# Minimum direct gaps of crystals that contain chlorine

We report the minimum direct gaps of 8 crystals that contain chlorine. The values were obtained from GLLB-SC calculations in GPAW 26.7.0. The geometries come from an earlier relaxation with PBE. The calculations do not provide the mean atomic mass. It is obtained from the formula of each crystal.

```
crystal             minimum direct gap (eV)  mean atomic mass (u)
LiCl (rock salt)                     10.376                 21.20
MgCl2 (rutile)                        8.324                 31.74
CaCl2 (rutile)                        9.607                 36.99
Na2LiBr2Cl (P3m1)                     7.966                 41.36
K2PdCl6 (Fm-3m)                       2.307                 44.15
Cs2RbYCl6 (Fm-3m)                     9.125                 65.29
LiInTl2Cl6 (P-3m1)                    6.125                 74.32
Hf2SeSCl4 (P4/mmm)                    2.337                 76.23
```

On the whole, the minimum direct gap and the mean atomic mass move in opposite directions, with a larger minimum direct gap mostly matching a lower mean atomic mass. Cs2RbYCl6 and Na2LiBr2Cl run against this tendency. Cs2RbYCl6 has the larger minimum direct gap of the two (9.125 eV against 7.966 eV), yet its mean atomic mass is higher (65.29 u against 41.36 u). A further exception is found for LiInTl2Cl6 relative to K2PdCl6. Its minimum direct gap of 6.125 eV is larger than the value of 2.307 eV for K2PdCl6. Its mean atomic mass, however, is higher, at 74.32 u compared with 44.15 u. A similar minimum direct gap does not guarantee a similar mean atomic mass. K2PdCl6 and Hf2SeSCl4 have a minimum direct gap of 2.307 eV and 2.337 eV but a mean atomic mass of 44.15 u and 76.23 u.